Each of the 14 crystals of space group Pm below is given with its volume per atom, formation energy and effective hole mass. These were calculated with PBEsol in VASP.

| crystal | volume per atom (Å³) | formation energy (eV/atom) | hole mass (mₑ) |
|---|---|---|---|
| Al2GaIn3As4P2 | 24.499 | -0.2907 | 0.1 |
| Al2Ga3InAs4P2 | 22.738 | -0.3558 | 0.1 |
| AlGa2As2P | 21.879 | -0.3856 | 0.2 |
| Al2AsP | 21.657 | -0.4975 | 0.3 |
| ScGa2InN4 | 12.993 | -0.7125 | 0.4 |
| Sc2Al3Ga3N8 | 11.715 | -1.1852 | 0.7 |
| BaHf2PbO6 | 14.214 | -3.0708 | 0.7 |
| Cs2Mg2I3Br2Cl | 35.810 | -1.6670 | 0.8 |
| Sr2TeSeO6 | 15.709 | -1.9988 | 0.8 |
| Si5SnN8 | 11.339 | -0.9317 | 1.3 |
| Ba2Sc4ZrHfO12 | 12.536 | -3.3955 | 1.5 |
| CsSrBr2Cl | 39.452 | -2.1955 | 1.8 |
| TaNbAs2O8 | 12.688 | -2.0192 | 2.0 |
| Si2SnPbO8 | 10.368 | -1.9051 | 2.8 |

Crystals with a larger effective hole mass mostly have a lower formation energy. Si2SnPbO8 and BaHf2PbO6 go against this. The effective hole mass of Si2SnPbO8 is larger, 2.8 mₑ against 0.7 mₑ. Yet its formation energy is higher, -1.9051 eV/atom against -3.0708 eV/atom. The formation energy is highest for Al2GaIn3As4P2 (-0.2907 eV/atom) and lowest for Ba2Sc4ZrHfO12 (-3.3955 eV/atom).